Calculated density, density of states near the Fermi level and volume per atom are given for 17 crystals that contain tin. The calculations were done with r2SCAN-L in VASP. The column of mean atomic mass comes from the formula, not from the calculations.

| crystal | structure | density (g/cm³) | DOS within 0.2 eV of the Fermi level (states/eV per atom) | volume per atom (Å³) | mean atomic mass (u) |
|---|---|---|---|---|---|
| Ag3Sn | Imm2 | 9.45 | 0.29 | 19.422 | 111 |
| Au7Sn | Fm-3m | 16.58 | 0.29 | 18.748 | 187 |
| CaCu2Sn2 | I4/mmm | 6.20 | 0.35 | 21.656 | 81 |
| CaCu2Sn2 | Cmcm | 6.20 | 0.35 | 21.689 | 81 |
| CaCu2Sn2 | C2/m | 6.30 | 0.37 | 21.320 | 81 |
| AuPd2SnSb | P3m1 | 10.64 | 0.40 | 20.300 | 130 |
| Cu2Sn3 | P-3m1 | 7.43 | 0.41 | 21.599 | 97 |
| SrSnS3 | cubic perovskite | 4.01 | 0.42 | 25.029 | 61 |
| Pd3Sn | Fm-3m | 11.07 | 0.43 | 16.422 | 109 |
| InAuPd2Sn | P3m1 | 10.76 | 0.43 | 19.850 | 129 |
| AgAuPd2Sn | P3m1 | 10.89 | 0.44 | 19.401 | 127 |
| GaAuPd2Sn | P3m1 | 10.54 | 0.45 | 18.858 | 120 |
| Si3Sn | Fm-3m | 4.59 | 0.55 | 18.354 | 51 |
| Mo3Sn | Pm-3n | 10.10 | 0.60 | 16.704 | 102 |
| Ge3Sn | Fm-3m | 6.59 | 0.62 | 21.199 | 84 |
| Re3Sn | Pm-3n | 17.37 | 1.06 | 16.188 | 169 |
| Nb3Sn | Pm-3n | 8.80 | 1.51 | 18.749 | 99 |

When the crystals are compared, a higher mean atomic mass is usually matched by a higher density. AuPd2SnSb is an exception. Its mean atomic mass is higher than that of Pd3Sn (130 u against 109 u). Yet its density, 10.64 g/cm³, is lower than that of Pd3Sn, 11.07 g/cm³. Heavier atoms are found in AuPd2SnSb than in Pd3Sn. Even so, AuPd2SnSb is less dense. Density is the mean atomic mass divided by the volume per atom, and the volume per atom of AuPd2SnSb is 20.300 Å³, against 16.422 Å³ for Pd3Sn. The larger volume is the reason. Of all entries, the density of Re3Sn is highest (17.37 g/cm³). That of SrSnS3 is lowest (4.01 g/cm³).